## Minimum direct gap and mean nearest-neighbour distance computed for a set of crystals that contain silicon

Computed values of the minimum direct gap and mean nearest-neighbour distance are given for 8 crystals that contain silicon. We used r2SCAN-L within VASP. Unlike the other columns, the mean atomic mass comes from the formula.

| crystal | mean atomic mass (u) | minimum direct gap (eV) | mean nearest-neighbour distance (Å) |
|---|---|---|---|
| SiSe2 (C222_1) | 62.01 | 2.1 | 2.2894 |
| Hf2SiGeO8 (I-4m2) | 48.81 | 5.1 | 1.7587 |
| Lu2Si2O7 (C2/m) | 47.10 | 4.9 | 1.7345 |
| HfSiO4 (I4_1/amd) | 45.10 | 6.0 | 1.7067 |
| HfTi2SiC4 (P3m1) | 43.79 | 1.0 | 1.9880 |
| Zr2SiGeO8 (I-4m2) | 34.26 | 5.0 | 1.7641 |
| Si3SnO8 (Cmmm) | 27.58 | 3.8 | 1.8074 |
| TiSi3O8 (Cmmm) | 21.68 | 1.9 | 1.7923 |

We observe an inverse trend between the mean nearest-neighbour distance and the minimum direct gap. Exceptions may occur. SiSe2 and HfTi2SiC4 run against this trend. SiSe2 has the larger mean nearest-neighbour distance (2.2894 Å against 1.9880 Å). Yet its minimum direct gap is larger (2.1 eV against 1.0 eV). Such calculations leave open whether each of these crystals can be made. Some are so far known only on paper.